The table we put together listed the shear modulus, elastic constant C11, mean nearest-neighbour distance and minimum optical phonon frequency of 8 crystals of space group P-62m, all calculated with PET-OMat-S in UPET.

```
crystal      shear modulus (GPa)  C11 (GPa)  mean nearest-neighbour distance (Å)  min. optical phonon at Γ (cm⁻¹)
GaPt2                         35      239.9                                 2.66                            43.53
CuPdP                         15      180.1                                 2.40                            44.08
Cs3NbAl2Ge3                   14       66.7                                 3.03                            51.06
LiMg10Pb                      15       51.5                                 3.16                            57.45
Hf6Sn2B                       62      193.6                                 2.76                            75.26
Ti3Pd3Si2Ge                   60      225.8                                 2.53                            90.24
CoPdSi                        74      271.0                                 2.35                           104.47
NbMnB                        173      475.2                                 2.29                           189.78
```

NbMnB stood out with the highest shear modulus of the set, 173 GPa, and Cs3NbAl2Ge3 with the lowest shear modulus, 14 GPa. On the whole, shear modulus and elastic constant C11 moved together here. Where the shear modulus was higher, the elastic constant C11 was mostly higher. One exception was Hf6Sn2B against GaPt2. Hf6Sn2B had the higher shear modulus (62 GPa against 35 GPa), yet its elastic constant C11 was lower, 193.6 GPa against 239.9 GPa.